We calculated the density and volume per atom of 9 crystals of space group P4/mmm with PBE, using the unnamed code, and list them in the table. Unlike the other columns, the mean atomic mass is not calculated but taken from the chemical formula.

| crystal | density (g/cm³) | mean atomic mass (u) | volume per atom (Å³) |
|---|---|---|---|
| Li2B | 1.1 | 8.2 | 11.88 |
| SrRuN2 | 6.1 | 54.2 | 14.86 |
| TiO | 3.2 | 31.9 | 16.73 |
| TiSeF2 | 3.6 | 41.2 | 18.97 |
| BaHf3H2 | 9.4 | 112.5 | 19.79 |
| YAuS2 | 6.9 | 87.5 | 21.06 |
| Ge2SnP2 | 4.6 | 65.2 | 23.54 |
| Bi2Se3 | 5.8 | 131.0 | 37.26 |
| In3Se | 3.8 | 105.9 | 46.76 |

Crystals with a higher mean atomic mass tend to have a larger volume per atom as well. Not every pair fits, however. Compared with Ge2SnP2, BaHf3H2 has the higher mean atomic mass, 112.5 u against 65.2 u, and still its volume per atom of 19.79 Å³ is smaller than the 23.54 Å³ of Ge2SnP2. Among these crystals, Li2B has the smallest volume per atom, 11.88 Å³, and In3Se the largest, 46.76 Å³.